Take 9 crystals that contain aluminium. Their mean nearest-neighbour distance and maximum zone-centre phonon frequency without LO shift, as listed below, were obtained from GFN1-xTB calculations in tblite.

```
crystal,structure,mean nearest-neighbour distance (Å),"max. phonon at Γ, no LO shift (cm⁻¹)"
Al3Ga2As4N,I-4m2,2.318,387.21
Al2AsP,F-43m,2.388,388.36
Al6GaAs6P,Cm,2.405,408.41
AlGa2As2P,Imm2,2.413,378.93
Al2InAsP4,P3m1,2.416,379.94
Al4Ga4SbP7,Pm,2.420,393.62
Al4GaAs5,I-4,2.424,340.92
Al2Ga5As6P,R3m,2.455,354.88
AlP,rock salt,2.589,208.50
```

Now compare the mean nearest-neighbour distance with the maximum zone-centre phonon frequency without LO shift. Crystals whose mean nearest-neighbour distance is larger mostly have a lower maximum zone-centre phonon frequency without LO shift. This is a tendency, not a strict rule. Compare Al6GaAs6P with Al3Ga2As4N. The mean nearest-neighbour distance is 2.405 Å for Al6GaAs6P and 2.318 Å for Al3Ga2As4N. The maximum zone-centre phonon frequency without LO shift is 408.41 cm⁻¹ for Al6GaAs6P and 387.21 cm⁻¹ for Al3Ga2As4N. So here the trend breaks, since the maximum zone-centre phonon frequency without LO shift of Al6GaAs6P is higher. Likewise for Al4Ga4SbP7 compared with AlGa2As2P. The larger mean nearest-neighbour distance belongs to Al4Ga4SbP7, with 2.420 Å against 2.413 Å. Its maximum zone-centre phonon frequency without LO shift should then follow the tendency. Instead it is higher, with 393.62 cm⁻¹ against 378.93 cm⁻¹ for AlGa2As2P. AlP has the largest mean nearest-neighbour distance here, 2.589 Å. Al3Ga2As4N has the smallest, 2.318 Å.